### A look at volume per atom, minimum direct gap, density and formation energy in crystals that contain germanium

For 8 crystals that contain germanium, we calculated the volume per atom, minimum direct gap, density and formation energy with PBE, using CP2K, and gathered the results in the table.

| crystal | structure | volume per atom (Å³) | minimum direct gap (eV) | density (g/cm³) | formation energy (eV/atom) |
|---|---|---|---|---|---|
| Ga4GeO8 | C2/m | 11.5 | 1.83 | 5.334 | -1.731 |
| TiGeO3 | cubic perovskite | 11.7 | 2.15 | 4.763 | -2.005 |
| Ge2O3 | P2_1/c | 11.5 | 1.92 | 5.561 | -1.260 |
| GeCO4 | F-43m | 15.3 | 3.17 | 2.694 | -0.924 |
| GeTe4C | C2 | 35.3 | 0.43 | 4.664 | 0.580 |
| Si5Ge6Sn | Pm | 23.3 | 0.33 | 4.125 | 0.078 |
| Si2GeSnO8 | I-4m2 | 10.5 | 0.93 | 4.964 | -1.785 |
| SiGe2 | Pmn2_1 | 22.7 | 0.59 | 4.221 | 0.036 |

No crystal in the table exceeds the formation energy of GeTe4C, at 0.580 eV/atom, and none falls below that of TiGeO3, at -2.005 eV/atom. A higher formation energy mostly comes with a larger volume per atom. Ga4GeO8 and TiGeO3 go against this trend. Ga4GeO8 has the higher formation energy (-1.731 eV/atom against -2.005 eV/atom), yet its volume per atom is smaller, at 11.5 Å³ against 11.7 Å³.